**Computed minimum direct gaps for crystals that contain silicon**

For 11 crystals that contain silicon, we calculated the minimum direct gaps with rSCAN, using GPAW, and the results are collected in the table below. The calculations start from structures that had already been relaxed with PBE. The column for mean atomic mass is derived from each formula and does not depend on the calculations.

```
crystal      structure  mean atomic mass (u)  minimum direct gap (eV)
SiGe7             P3m1                    67                      0.2
AlCuSiSe4          I-4                    62                      2.1
Si3Ge4Sn          Amm2                    62                      0.2
ZrSi3Ge4          P3m1                    58                      0.7
SiGe       zinc blende                    50                      1.8
HfSiO4          P2_1/c                    45                      3.6
Si14GeSn         P-42m                    37                      0.5
ZrSiGe2O8           C2                    33                      4.9
TiSi2C3         P6_3mc                    23                      1.4
Mg2TiSiO6           R3                    22                      3.9
SiC           wurtzite                    20                      4.4
```

Of the entries, 3 crystals contain oxygen, and their mean minimum direct gap is 4.1 eV, whereas the remaining crystals average 1.4 eV. In general, the minimum direct gap is smaller where the mean atomic mass is higher, although the trend is not strict. An exception is AlCuSiSe4: its mean atomic mass is higher than that of Si14GeSn (62 u against 37 u), yet its minimum direct gap is larger (2.1 eV against 0.5 eV).